## Calculated ionisation energy, electron affinity and band gap of films with (111) faces

For 8 films with (111) faces, the ionisation energy, electron affinity and band gap were calculated with PBE. The calculations were run in Quantum ESPRESSO 7.5, and the results are collected in the table. The crystal structures had been relaxed with PBEsol before these calculations.

| crystal | crystal structure | film | ionisation energy (eV) | electron affinity (eV) | band gap (eV) |
|---|---|---|---|---|---|
| Ge(111) | diamond | 16.4 Å, H-capped | 4.38 | 4.074 | 0.301 |
| SrF2(111) | fluorite | 16.6 Å | 7.73 | 1.251 | 6.476 |
| Si3Br(111) | – | 9 Å, H-capped, Br at the surface | 5.28 | 4.414 | 0.869 |
| Si3Cl(111) | – | 9 Å, H-capped, Cl at the surface | 5.70 | 4.772 | 0.928 |
| Cs2SnI6(111) | Fm-3m | 20.0 Å | 5.56 | 5.415 | 0.148 |
| Si(111) | diamond | 9.4 Å, H-capped | 4.84 | 3.724 | 1.117 |
| Si3F(111) | – | 9 Å, H-capped, F at the surface | 6.63 | 5.747 | 0.881 |
| Ca2OsH6(111) | Fm-3m | 16.5 Å | 3.80 | 1.174 | 2.630 |

Among the listed crystals, the band gap is largest for SrF2(111), at 6.476 eV, and smallest for Cs2SnI6(111), at 0.148 eV. Crystals with a larger band gap tend to have a smaller electron affinity. An exception is found for Si3Cl(111) and Ge(111): the band gap of Si3Cl(111) is larger (0.928 eV against 0.301 eV), yet its electron affinity is larger (4.772 eV against 4.074 eV).